The table below lists the minimum direct gaps I have calculated so far for 14 crystals that contain oxygen, using MS2 in GPAW. The crystal structures used here had already been relaxed with HSE06 before I ran these calculations. Mean atomic masses follow from the formulas alone. They are not output of the calculations. Calculations of this kind do not show whether all of these crystals can be made, and some of them exist only on paper.

| crystal | structure | mean atomic mass (u) | minimum direct gap (eV) |
|---|---|---|---|
| KTaO3 | cubic perovskite | 53.61 | 3.01 |
| GaBiSeO6 | P312 | 50.41 | 2.08 |
| KGaO2 | R-3m | 35.20 | 3.72 |
| TiSnO4 | I-4m2 | 38.43 | 3.21 |
| TiSiO4 | I-4m2 | 23.32 | 2.91 |
| Sr2LiAuO4 | P4/mmm | 55.39 | 1.85 |
| Sr2CuAuO4 | C2/m | 62.47 | 1.72 |
| NaSr2AuO4 | P4/mmm | 57.40 | 1.96 |
| KTaO3 | R-3 | 53.61 | 4.89 |
| Cu2O | Pn-3m | 47.70 | 0.63 |
| Sr2AgAuO4 | C2/m | 68.01 | 1.96 |
| TiGeO4 | I-4m2 | 30.75 | 3.13 |
| HfO2 | P4_2/nmc | 70.16 | 5.01 |
| KTaO3 | Cmmm | 53.61 | 3.09 |

I see no clear relation between mean atomic mass and minimum direct gap in this table. I split the table: the mean minimum direct gap is 1.87 eV for the 4 crystals that contain gold and 3.17 eV for the remaining ones. For the series TiSiO4 2.91 eV, TiGeO4 3.13 eV, TiSnO4 3.21 eV, in which a single element moves down its group, each step gives a larger value of minimum direct gap.